## Calculated shear modulus and elastic constant C11 of crystals of space group P-3m1

These are calculated values, not measured ones: shear modulus and elastic constant C11 for 10 crystals of space group P-3m1, computed with MACE-MPA-0 using MACE. The mean atomic mass column needs no calculation, since it is fixed by the formula.

| crystal | shear modulus (GPa) | C11 (GPa) | mean atomic mass (u) |
|---|---|---|---|
| NaLiNi4O6 | 61.12 | 243.69 | 30.06 |
| Co2RuSi6 | 34.55 | 229.76 | 43.05 |
| BaMg2P2 | 39.10 | 108.31 | 49.58 |
| Fe3Co2Ni | 77.85 | 337.41 | 57.35 |
| HfMo2CN2 | 96.77 | 414.31 | 68.40 |
| NiCu2Ag | 40.39 | 184.16 | 73.41 |
| MgCdSe2 | 19.23 | 89.96 | 73.66 |
| CoCuPd | 66.80 | 275.89 | 76.30 |
| ZrTa2B3 | 145.57 | 430.93 | 80.93 |
| In3Au2 | 6.95 | 64.56 | 147.68 |

In3Au2 sits at the low end with a shear modulus of 6.95 GPa, and ZrTa2B3 at the high end with 145.57 GPa. There is a tendency for the shear modulus to be higher where the elastic constant C11 is higher. Co2RuSi6 and BaMg2P2 go against this: the elastic constant C11 of Co2RuSi6 is higher (229.76 GPa against 108.31 GPa), yet its shear modulus is lower (34.55 GPa against 39.10 GPa).